**Table of minimum direct gap and lattice parameter a for crystals with the cubic perovskite structure**

For 10 crystals with the cubic perovskite structure, the minimum direct gap and lattice parameter a given here come from PBEsol+D3 calculations run in SIESTA 5.4.2.

\begin{tabular}{lrr}
\hline
crystal & minimum direct gap (eV) & a (Å) \\
\hline
LaAlO3 & 3.5 & 3.7642 \\
RbCdF3 & 4.6 & 4.3981 \\
KCdF3 & 4.7 & 4.3715 \\
SrSiO3 & 3.6 & 3.6509 \\
CsCdF3 & 4.4 & 4.4464 \\
KHgF3 & 3.4 & 4.4732 \\
AlBiO3 & 1.9 & 3.7540 \\
CaSiO3 & 4.9 & 3.5704 \\
NaMgF3 & 6.4 & 3.9236 \\
KMgF3 & 7.5 & 3.9844 \\
\hline
\end{tabular}

No clear link between minimum direct gap and lattice parameter a appears among these crystals.